**Sheets that contain indium, with mean nearest-neighbour distance and effective electron mass**

Below are 8 sheets that contain indium, each with its mean nearest-neighbour distance and effective electron mass as calculated with PBEsol in the unnamed plane-wave code.

| crystal | mean nearest-neighbour distance (Å) | electron mass (mₑ) |
|---|---|---|
| AlIn5Te6 | 2.750 | 0.368 |
| InS | 2.517 | 0.236 |
| In2SeS | 2.550 | 0.207 |
| AlGaIn10Te12 | 2.747 | 0.205 |
| In6Se5S | 2.609 | 0.186 |
| GaIn3Se3S | 2.520 | 0.183 |
| AlGa2In3Se6 | 2.543 | 0.173 |
| GaIn5Te6 | 2.730 | 0.153 |

The effective electron mass ranges from 0.153 mₑ for GaIn5Te6 up to 0.368 mₑ for AlIn5Te6. The mean nearest-neighbour distance and the effective electron mass vary here without any clear connection. AlIn5Te6 and AlGaIn10Te12 have nearly the same mean nearest-neighbour distance, 2.750 Å and 2.747 Å, but clearly different effective electron masses: 0.368 mₑ against 0.205 mₑ.